The table lists electron affinity and band gap for 9 films that contain zinc, all calculated at the LDA level with SIESTA. The crystal structures were relaxed beforehand with r2SCAN.

| crystal | crystal structure | film | electron affinity (eV) | band gap (eV) |
|---|---|---|---|---|
| ZnCdO2(010) | Cm | 8.5 Å | 5.252 | 0.839 |
| Zn2CdHg3Se3S3(10-10) | P31m | 12.4 Å | 4.580 | 1.129 |
| ZnCdSeS(010) | Pmc2_1 | 7.0 Å | 4.207 | 1.854 |
| ZnCd4Te4Se(11-20) | R3m | 8.9 Å | 4.143 | 1.431 |
| ZnCdTe2(11-20) | P3m1 | 11.0 Å | 3.887 | 1.598 |
| Zn2HgTe3(11-20) | P3m1 | 6.6 Å | 3.846 | 1.535 |
| MgZn2Cd2Te5(11-20) | R3m | 6.7 Å | 3.616 | 1.850 |
| ZnSiN2(100) | Pna2_1 | 7.9 Å | 3.488 | 2.187 |
| MgZn4S5(100) | Imm2 | 3.8 Å | 3.159 | 3.342 |

Crystals with a larger electron affinity mostly have a smaller band gap, though not in every case. Compare ZnCdSeS(010) with Zn2HgTe3(11-20). The electron affinity of ZnCdSeS(010) is 4.207 eV, that of Zn2HgTe3(11-20) 3.846 eV, and yet the band gap of ZnCdSeS(010) (1.854 eV) is larger than that of Zn2HgTe3(11-20) (1.535 eV).